The mean nearest-neighbour distance and band gap of films that contain chlorine

The table lists the mean nearest-neighbour distance and band gap of 12 films that contain chlorine, calculated with LDA in GPAW.

| crystal | crystal structure | film | mean nearest-neighbour distance (Å) | band gap (eV) |
|---|---|---|---|---|
| Ge2Sn2Cl(0001) | – | 14 Å, H-capped, Cl at the surface | 2.433 | 0.00 |
| CsLiGeCl6(111) | – | 11 Å, Li at the surface | 2.426 | 1.74 |
| Cs2TeCl6(111) | Fm-3m | 17.4 Å | 2.745 | 2.39 |
| TiBrCl(100) | P4/nmm | 4.4 Å | 2.501 | 0.00 |
| NaTiAsCl(11-20) | R3m | 3.5 Å | 2.537 | 0.00 |
| Li2LuCl5(100) | I4/m | 8.1 Å | 2.328 | 3.43 |
| Cs2GeCl6(111) | Fm-3m | 11.4 Å | 2.555 | 2.08 |
| CsAgGeCl6(111) | – | 11 Å, Ag at the surface | 2.434 | 1.39 |
| KAuCl4(100) | I4/mcm | 7.1 Å | 2.417 | 1.58 |
| LiCl(110) | rock salt | 9.0 Å | 2.403 | 4.92 |
| CsCl(110) | CsCl type | 8.4 Å | 3.412 | 4.42 |
| RbKCl2(110) | P4/mmm | 6.3 Å | 3.048 | 4.80 |

No clear relation between mean nearest-neighbour distance and band gap emerges from the table. Although the mean nearest-neighbour distance of Ge2Sn2Cl(0001) (2.433 Å) is close to that of LiCl(110) (2.403 Å), their band gap differs clearly: 0.00 eV against 4.92 eV.